Calculated birefringence, shear modulus and minimum optical phonon frequency of crystals that contain nitrogen

The birefringence, shear modulus and minimum optical phonon frequency of 8 crystals that contain nitrogen are shown below. They were computed with the unnamed code at the PBEsol level.

| crystal | birefringence, extraordinary less ordinary index | shear modulus (GPa) | min. optical phonon at Γ (cm⁻¹) |
|---|---|---|---|
| Si5GeN8 (I-4) | 0.001 | 137 | 217.79 |
| SiGe5N8 (R-3m) | −0.020 | 179 | 149.67 |
| ScGa5N6 (R3) | 0.048 | 83 | 137.89 |
| ScGaN2 (R-3m) | −0.060 | 132 | 136.61 |
| LiCSN (R3m) | 0.342 | 5 | 98.77 |
| Hf3N4 (I-43d) | 0.000 | 25 | 60.72 |
| Zr3N4 (I-43d) | 0.000 | 17 | 60.30 |
| ScGa5N6 (P3m1) | 0.000 | 79 | 58.80 |

Among these crystals, the shear modulus is highest for SiGe5N8 and lowest for LiCSN. The values are 179 GPa and 5 GPa. Crystals with a higher shear modulus mostly have a higher minimum optical phonon frequency as well. ScGa5N6 (P3m1) and LiCSN are an exception. ScGa5N6 (P3m1) has the higher shear modulus (79 GPa against 5 GPa). Yet its minimum optical phonon frequency is lower, at 58.80 cm⁻¹ against 98.77 cm⁻¹.